The table below lists the maximum gap near the Fermi level, distance to the site's neighbours and substitution energy of 17 arsenic-doped crystals, calculated at the r2SCAN level with VASP 6.6.1.

| crystal | crystal structure | defect | max. gap near the Fermi level (eV) | mean distance to neighbours (Å) | substitution energy (eV) |
|---|---|---|---|---|---|
| NaLuS2 | R-3m | As-doped, cell of 28 atoms | 1.6 | 2.88 | 3.53 |
| GeC | zinc blende | As-doped, cell of 32 atoms | 1.2 | 2.31 | 2.64 |
| CdGeP2 | I-42d | As-doped, cell of 32 atoms | 1.2 | 2.52 | 0.06 |
| Hf3Se5S | – | As-doped, sheet, cell of 36 atoms | 0.9 | 2.63 | 2.75 |
| CdSe | zinc blende | As-doped, cell of 32 atoms | 0.9 | 2.59 | 2.24 |
| Cd3SeS2 | P3m1 | As-doped, cell of 36 atoms | 0.9 | 2.58 | 2.16 |
| RuS2 | Pa-3 | As-doped, cell of 24 atoms | 0.7 | 2.38 | 1.33 |
| Cd3Se2S | Cm | As-doped, cell of 36 atoms | 0.6 | 2.63 | 2.31 |
| Cd3TeSeS | P3m1 | As-doped, cell of 36 atoms | 0.6 | 2.59 | 1.96 |
| HfSiC2 | P3m1 | As-doped, cell of 32 atoms | 0.5 | 2.22 | 3.11 |
| SiGe | P3m1 | As-doped, cell of 24 atoms | 0.5 | 2.47 | 0.57 |
| Sc4C3 | I-43d | As-doped, cell of 28 atoms | 0.5 | 2.53 | 0.05 |
| Ge4Te3Se | Cm | As-doped, cell of 24 atoms | 0.3 | 2.83 | 0.46 |
| Pb3O4 | Pbam | As-doped, cell of 28 atoms | 0.3 | 1.88 | -0.32 |
| RuSi | P2_13 | As-doped, cell of 32 atoms | 0.3 | 2.76 | 1.42 |
| Ru4Si3Ge | R3 | As-doped, cell of 32 atoms | 0.3 | 2.76 | 0.54 |
| NiSi3P4 | I-42m | As-doped, cell of 32 atoms | 0.2 | 2.36 | 1.76 |

In this set of crystals, knowing the distance to the site's neighbours gives little indication of the substitution energy. The distance to the site's neighbours ranges from 1.88 Å for As-doped Pb3O4 to 2.88 Å for As-doped NaLuS2.

The defects are neutral. Their energies refer to the exchange of atoms with the pure elements.